The following table gathers calculated effective hole mass and band gap for 7 crystals of three elements. The calculations were performed in VASP 6.6.1 at the mBJ level. The crystal structures had previously been relaxed with PBEsol. Unlike the other columns, the mean atomic mass is fixed by the formula alone and was not calculated.

```
crystal            hole mass (mₑ)  band gap (eV)  mean atomic mass (u)
NaReO4 (I4_1/amd)            4.03          4.924                  45.5
YTaO4 (P2/c)                 2.25          5.222                  55.6
ZrTeO4 (Cmmm)                1.69          1.716                  47.1
MgCdO2 (P-4m2)               1.31          2.849                  42.2
ScInN2 (P-4m2)               1.18          2.390                  46.9
Sc4InN5 (C2/m)               0.67          1.670                  36.5
Cd4Te3Se (P-43m)             0.32          1.714                 113.9
```

In most cases, the crystal with the larger band gap of a given pair is also the one with the larger effective hole mass. Compare YTaO4 with NaReO4: the band gap is larger for YTaO4 (5.222 eV, against 4.924 eV), whereas the effective hole mass is smaller (2.25 mₑ, against 4.03 mₑ). Of the crystals in the table, YTaO4 has the largest band gap, at 5.222 eV, and Sc4InN5 the smallest, at 1.670 eV.